**Crystals that contain tungsten: calculated minimum direct gaps**

This table collects calculated minimum direct gaps for 9 crystals that contain tungsten, obtained with PBEsol in FLEUR MaX-R8.1. Before these calculations, all structures had been relaxed with rev-vdW-DF2. The mean atomic mass is not a calculated result but follows from the formula.

| crystal | structure | mean atomic mass (u) | minimum direct gap (eV) |
|---|---|---|---|
| WMoSe4 | P-3m1 | 99.3 | 1.3 |
| WMoTeSe3 | P3m1 | 107.4 | 0.9 |
| WMoTe2SeS | P3m1 | 107.7 | 0.8 |
| WSe2 | P6_3/mmc | 113.9 | 1.5 |
| WSe2 | R3m | 113.9 | 1.6 |
| WMo3Te7Se | P3m1 | 120.3 | 0.6 |
| WMoTe3Se | P3m1 | 123.6 | 0.7 |
| WMoTe4 | P-6m2 | 131.7 | 0.9 |
| WTe2 | P6_3/mmc | 146.3 | 1.0 |

The mean atomic mass does not follow the minimum direct gap in any clear way here. Of all entries, WSe2 (R3m) has the largest minimum direct gap, 1.6 eV, and WMo3Te7Se the smallest, 0.6 eV. Averaged over the 6 crystals that contain tellurium, the minimum direct gap is 0.8 eV, compared with 1.5 eV for the rest.

Whether each of these crystals can be made is not shown by calculations of this kind. Some of them exist only on paper.